### Results for crystals with the antifluorite structure: lattice parameter a and product of resistivity and mean free path

Here we have 14 crystals with the antifluorite structure. Their lattice parameter a and product of resistivity and mean free path were computed with PBEsol, using VASP 6.6.1.

| crystal | a (Å) | resistivity × mean free path (×10⁻¹⁶ Ω m²) |
|---|---|---|
| In2Au | 6.5344 | 11.167 |
| Ag2Pb | 6.5703 | 10.639 |
| Li2Pb | 6.5664 | 10.630 |
| Ir2Sb | 6.0042 | 10.556 |
| Ga2Au | 6.0847 | 10.267 |
| Li2Sn | 6.4714 | 10.106 |
| Al2Au | 6.0015 | 10.036 |
| Mg2Cd | 6.6608 | 9.955 |
| Mg2Sb | 6.8526 | 9.396 |
| Ti2Co | 5.7129 | 8.381 |
| Fe2Ni | 5.3975 | 7.545 |
| Ti2Ni | 5.7649 | 7.137 |
| Fe2P | 5.1550 | 6.107 |
| Ni2P | 5.1870 | 5.745 |

The product of resistivity and mean free path runs from 5.745 ×10⁻¹⁶ Ω m² for Ni2P up to 11.167 ×10⁻¹⁶ Ω m² for In2Au. The product of resistivity and mean free path and the lattice parameter a tend to go up together: where the product of resistivity and mean free path is larger, the lattice parameter a is mostly larger as well. The tendency does not hold for Ir2Sb and Mg2Sb. The product of resistivity and mean free path is 10.556 ×10⁻¹⁶ Ω m² for Ir2Sb and 9.396 ×10⁻¹⁶ Ω m² for Mg2Sb, while the lattice parameter a is 6.0042 Å and 6.8526 Å respectively, so the lattice parameter a of Ir2Sb is smaller. The 3 crystals that contain nickel have a mean product of resistivity and mean free path of 6.809 ×10⁻¹⁶ Ω m², and the others one of 9.749 ×10⁻¹⁶ Ω m².